# Table of band gaps: crystals of three elements

We calculated the band gaps of 17 crystals of three elements with HSE06@PBE, using GPAW 26.7.0. The results are collected in the table. The crystal structures had been relaxed with PBEsol before these calculations. The mean atomic mass column needs no calculation, since it follows from the formula alone.

```
crystal    structure  band gap (eV)  mean atomic mass (u)
Pb2TeSe        P-4m2           0.57                 155.2
KAu3Se2        P-3m1           1.43                 131.3
TaBiO4      I4_1/amd           3.94                  75.7
Sr6GaP5     P6_3/mcm           1.40                  62.5
Ga2AsP          Cmm2           1.94                  61.3
KNa3Br4        Pm-3m           5.14                  53.5
Cs2PtH6        Fm-3m           4.84                  51.9
CaMg2As2       P-3m1           1.94                  47.7
LiSbS3           R3c           1.11                  45.0
Na3ICl2         C2/c           4.88                  44.5
GeSnO4        Pmn2_1           2.79                  42.6
Y3CF5          P-62m           2.22                  41.5
Na5Br2Cl3       C2/m           5.80                  38.1
SrAs2O6        P-31m           5.27                  37.1
K2ZnF4        I4/mmm           6.86                  31.4
CsLi3F4        Pm-3m           5.06                  28.7
Al2InF9       P4/mmm           6.82                  28.3
```

In most cases, the crystals with a larger band gap are those with a lower mean atomic mass. The tendency does not hold for TaBiO4 and LiSbS3. With 3.94 eV against 1.11 eV, TaBiO4 has the larger band gap, but with 75.7 u against 45.0 u, its mean atomic mass is higher. The 4 crystals that contain fluorine have a mean band gap of 5.24 eV. For the others, the mean is 3.16 eV.